## Overview of change in volume per atom and substitution energy in point defects in crystals that contain tellurium

UPET calculations at the PET-MAD-S 1.6+D3(BJ) level provide the change in volume per atom and substitution energy listed here for 15 point defects in crystals that contain tellurium.

```
crystal      crystal structure                      defect  change in volume (%)  substitution energy (eV)
Sb2Te2Se                   P-1  Cl-doped, cell of 30 atoms                   1.0                    −0.516
MoTeSe                   P-6m2  Sb-doped, cell of 24 atoms                   0.0                     0.646
W2TeS3                    P3m1   P-doped, cell of 24 atoms                  −0.1                     1.437
ZnCdHgTe3                   P1  Sb-doped, cell of 36 atoms                  −0.2                     1.223
VAg3Te4                  P-43m  Bi-doped, cell of 32 atoms                  −0.9                     1.330
BiSb3Te6                   R3m  Cl-doped, cell of 30 atoms                  −0.2                    −0.617
As2Te3                    C2/m  Pb-doped, cell of 30 atoms                   2.3                    −0.578
CdHg3Te4                  Pmm2  Li-doped, cell of 32 atoms                  −1.4                    −1.147
BiSb3Te5Se                 R3m   I-doped, cell of 40 atoms                   1.4                     0.302
ZnHg2Te3                    C2  Ag-doped, cell of 24 atoms                  −2.7                     0.388
MgCd4Te2Se3                 Cm  Li-doped, cell of 30 atoms                  −1.4                    −0.651
InSiTe3                  P-31m  Sn-doped, cell of 30 atoms                   0.1                     0.524
InCuTe2                  I-42d  Cd-doped, cell of 32 atoms                   2.3                    −0.357
ZnTe               zinc blende  In-doped, cell of 32 atoms                   1.6                     0.474
GaIn3Te2Se2               P3m1  Pb-doped, cell of 32 atoms                   1.2                     1.147
```

Change in volume per atom shows no clear dependence on substitution energy here. Of all entries, P-doped W2TeS3 has the highest substitution energy, at 1.437 eV, and Li-doped CdHg3Te4 the lowest, at −1.147 eV. Defect energies refer to neutral defects and to atoms exchanged with the pure elements.